### Calculated values for crystals of space group P-4m2 that contain sulfur: formation energy and effective electron mass

For 16 crystals of space group P-4m2 that contain sulfur, the formation energy and effective electron mass were computed with VASP using r2SCAN. The values are collected in the table below.

| crystal | formation energy (eV/atom) | electron mass (mₑ) |
|---|---|---|
| CdHgS2 | -0.49 | 0.1 |
| Cd6Te5S | -0.59 | 0.1 |
| Zn6Te5S | -0.61 | 0.1 |
| CdZnS2 | -0.87 | 0.2 |
| MgHgS2 | -0.92 | 0.2 |
| Mg3Zn3Se4S2 | -1.19 | 0.2 |
| HfTiS4 | -1.32 | 0.2 |
| Zr3HfS8 | -1.57 | 0.2 |
| Al2CS | -0.71 | 0.3 |
| HgPbS2 | -0.28 | 0.3 |
| YCuS2 | -1.41 | 0.3 |
| ZnPbS2 | -0.60 | 0.4 |
| ZnBeS2 | -1.07 | 0.4 |
| ZrSnS4 | -1.12 | 0.4 |
| TiSnS4 | -0.97 | 0.5 |
| PtSnS4 | -0.50 | 0.6 |

Ordering the crystals by formation energy does not bring any clear order into their values of effective electron mass. Of the crystals listed, 3 contain mercury. Their mean formation energy is -0.56 eV/atom, against -0.96 eV/atom for the remainder. Within this set, HgPbS2 shows the highest formation energy and Zr3HfS8 the lowest.